## Selected crystals of three elements and their calculated densities of states near the Fermi level

This table gives calculated values of the densities of states near the Fermi level for 9 crystals of three elements. The calculations used r2SCAN and were carried out in GPAW 26.7.0. The mean atomic mass given in the table is not a result of the calculations. It follows directly from the chemical formula.

```
crystal   structure  mean atomic mass (u)  DOS within 0.2 eV of the Fermi level (states/eV per atom)
NbAlN2         R-3m                  37.0                                                      0.218
Ni3IrSi4         Pm                  60.1                                                      0.250
CuAg2Sn        Pmm2                  99.5                                                      0.257
LaAu2Si2     I4/mmm                 117.8                                                      0.261
InPd2Sb      Pmn2_1                 112.4                                                      0.265
CoNiGe2      Pmc2_1                  65.7                                                      0.286
Sc3CoC4        Immm                  30.2                                                      0.337
YPt3B         Pm-3m                 137.0                                                      0.528
ZrMoS4         Cmmm                  52.6                                                      0.763
```

The highest density of states near the Fermi level in the table belongs to ZrMoS4, with 0.763 states/eV per atom. The lowest density of states near the Fermi level is that of NbAlN2, with 0.218 states/eV per atom. The values given here reveal no systematic dependence of the density of states near the Fermi level on the mean atomic mass.